### Elastic constant C13, elastic constant C33 and elastic constant C11 of crystals that contain zinc

In the following table, 11 crystals that contain zinc are compared by their elastic constant C13, elastic constant C33 and elastic constant C11. These values come from calculations with SevenNet-l3i5+D3(BJ) in SevenNet.

```
crystal      structure  C13 (GPa)  C33 (GPa)  C11 (GPa)
ZnSnO2          P4/nmm       9.54       48.7         99
Zn2Cd5HgSe8       P3m1      38.99       85.1         67
ZnHgSe2         P6_3mc      38.25       99.2         68
MgZn3HgS5          R3m      47.57      117.3         96
ZnO           wurtzite     104.10      199.3        191
ZrZnO3             R3c     112.21      200.6        261
ZnO           P4_2/mnm     115.39      216.3        135
HfZn2SnO6           R3     118.19      228.5        292
HfZn2GeO6           R3     133.72      266.1        341
Zn2SiSnO6           R3     128.75      284.4        377
Mg4ZnO5           R-3m      81.28      295.9        293
```

On the whole, the elastic constant C33 tends to be higher where the elastic constant C11 is higher. ZnSnO2 departs from this tendency: its elastic constant C11 is higher than that of ZnHgSe2 (99 GPa against 68 GPa), yet its elastic constant C33 is lower (48.7 GPa against 99.2 GPa). The 8 crystals that contain oxygen have a mean elastic constant C11 of 249 GPa, while the others have a mean elastic constant C11 of 77 GPa.